Mean nearest-neighbour distance and surface energy for a set of films with (110) faces

The mean nearest-neighbour distance and surface energy given here for 7 films with (110) faces are calculated values, obtained with PET-OMAD-S in UPET 0.3.1.

```
crystal	crystal structure	film	mean nearest-neighbour distance (Å)	surface energy (J/m²)
RhRe(110)	P4/mmm	3.8 Å	2.4891	2.873
HfRu(110)	CsCl type	11.5 Å	2.7222	2.340
TiSi(110)	Pnma	6.3 Å	2.4256	2.037
MoSiGe(110)	I4mm	9.2 Å	2.5621	1.878
IrSn2(110)	fluorite	11.2 Å	2.6902	0.994
In(110)	fcc	11.8 Å	3.2028	0.484
InSb(110)	zinc blende	14.1 Å	2.8116	0.421
```

A larger mean nearest-neighbour distance is in general accompanied by a lower surface energy. An exception is formed by HfRu(110) and MoSiGe(110): HfRu(110) has the larger mean nearest-neighbour distance (2.7222 Å against 2.5621 Å), yet its surface energy is higher (2.340 J/m² against 1.878 J/m²). With 3.2028 Å, the mean nearest-neighbour distance of In(110) is the largest in the table. That of TiSi(110), 2.4256 Å, is the smallest.